### Calculated density of states near the Fermi level, volume per atom and net spin moment per atom of crystals of space group R3c

The density of states near the Fermi level, volume per atom and net spin moment per atom of 9 crystals of space group R3c were computed with PBEsol. VASP 6.6.1 was used for all runs, and the table shows the results.

```
crystal	DOS within 0.2 eV of the Fermi level (states/eV per atom)	volume per atom (Å³)	net moment per atom (μB)
MnBiO3	0.14	12.0	0.8
NiSbO3	0.43	11.5	0.3
CrSnO3	0.46	11.0	0.0
TiIrO3	0.75	10.6	0.2
TiGaO3	0.56	10.2	0.2
VMnO3	0.50	10.0	1.2
FeRuO3	0.58	9.7	0.7
TiAlO3	0.50	9.5	0.2
CrNiO3	0.66	9.1	0.3
```

The density of states near the Fermi level and the volume per atom tend to move in opposite directions. A higher density of states near the Fermi level usually comes with a smaller volume per atom. TiIrO3 and TiAlO3 go against this. TiIrO3 has a higher density of states near the Fermi level (0.75 states/eV per atom against 0.50 states/eV per atom), yet its volume per atom is larger (10.6 Å³ against 9.5 Å³). MnBiO3 has the largest volume per atom in the table, 12.0 Å³. CrNiO3 has the smallest, 9.1 Å³.